**Table of volumes per atom for crystals of 5 elements**

For 19 crystals of 5 elements the volumes per atom were computed with PET-OMAD-S, using UPET, and the results are listed below. The average atomic mass is just a consequence of the composition, so it is not an output of the calculations.

```
crystal        structure  volume per atom (Å³)  mean atomic mass (u)
ZrHfSiGeO8           I-4                10.008                    42
ScAl2GaB2N6           Cm                10.262                    23
ScAl2Ga4InN8       I-4m2                11.967                    38
KLaTiSnO6          F-43m                12.564                    44
BaTiSnPbO6         F-43m                13.023                    61
BaSrHfTiO6         F-43m                13.062                    55
KLaHfNbO6          F-43m                13.385                    55
ZrTi2VSi2Ge2        Pmmm                15.249                    55
TaNb2VAs2P2         Pmm2                15.725                    79
ZnGa2CdCu2S6          P1                19.387                    53
Al4Cu2AsPSe4        C222                21.362                    55
KNaY4Cu2S8          Amm2                21.434                    50
Al2Ga3InAs4P2         Cm                22.715                    62
Al2GaInAs3P           Pm                23.378                    62
AlGaIn2As3P           Cm                24.700                    73
Sc2GeTe2SeS         Imm2                24.949                    76
AlIn2BSb2As2        Amm2                25.414                    83
Cd2Hg2TeSe2S          Pm                29.000                   118
KY3TeSeS3            P-6                39.277                    68
```

KY3TeSeS3 has the largest volume per atom, at 39.277 Å³, while ZrHfSiGeO8 has the smallest, at 10.008 Å³. In most cases, a crystal whose mean atomic mass is higher also has a volume per atom that is larger. The trend does not hold everywhere. BaTiSnPbO6 has a higher mean atomic mass than KNaY4Cu2S8 (61 u vs. 50 u), and still its volume per atom (13.023 Å³) is smaller than that of KNaY4Cu2S8 (21.434 Å³). Likewise, TaNb2VAs2P2 has a higher mean atomic mass than Al2GaInAs3P (79 u and 62 u), while the volume per atom of TaNb2VAs2P2, 15.725 Å³, is smaller than the 23.378 Å³ found for Al2GaInAs3P. The mean volume per atom is 31.075 Å³ for the 3 crystals that contain tellurium and 17.102 Å³ for all the others.